### Table of minimum direct gaps for crystals of four elements

The following table holds calculated values. It gives the minimum direct gaps for 7 crystals of four elements. The calculations used MS2 in GPAW. The geometries come from an earlier relaxation with PBE+D3(BJ), a separate method. The column for mean atomic mass needs no calculation. It is taken from the chemical formula.

```
crystal            mean atomic mass (u)  minimum direct gap (eV)
Al2GaB3N6 (Amm2)                     20                     2.62
TiZnCl2O2 (Pmm2)                     36                     2.61
TiCdCl2O2 (Pmm2)                     44                     2.59
CaTiCl2O2 (Pmm2)                     32                     1.96
Mo2TeSe2S (P3m1)                     85                     0.76
NbAlAs2Br2 (Pm)                      72                     0.73
WMoTe2Se2 (P-6m2)                   115                     0.47
```

The minimum direct gap ranges from 0.47 eV for WMoTe2Se2 to 2.62 eV for Al2GaB3N6. Where the minimum direct gap is larger, the mean atomic mass is usually lower. Compare TiZnCl2O2 with CaTiCl2O2. The minimum direct gap is larger for TiZnCl2O2 (2.61 eV against 1.96 eV). The mean atomic mass is higher for TiZnCl2O2 (36 u against 32 u). This runs against the tendency.